Below are 7 crystals of space group Pm-3m. Their volume per atom and density come from PBE calculations carried out in VASP. Only the mean atomic mass is taken from the formula. The other values are calculated.

| crystal | volume per atom (Å³) | mean atomic mass (u) | density (g/cm³) |
|---|---|---|---|
| AgRu3Si | 17.05 | 88 | 8.6 |
| NbBe3As | 14.39 | 39 | 4.5 |
| Li3GeN | 20.62 | 21 | 1.7 |
| Sc4Ta | 23.20 | 72 | 5.2 |
| ScS4 | 23.52 | 35 | 2.4 |
| Sb3S2 | 28.10 | 86 | 5.1 |
| Hf3S5 | 17.72 | 87 | 8.2 |

- Crystals with a higher density mostly have a higher mean atomic mass as well.
- Sc4Ta and Sb3S2 go against this tendency: Sc4Ta has the higher density (5.2 g/cm³ against 5.1 g/cm³), yet its mean atomic mass, 72 u, is lower than that of Sb3S2, 86 u.
- AgRu3Si has the highest density in the table, 8.6 g/cm³, and Li3GeN the lowest, 1.7 g/cm³.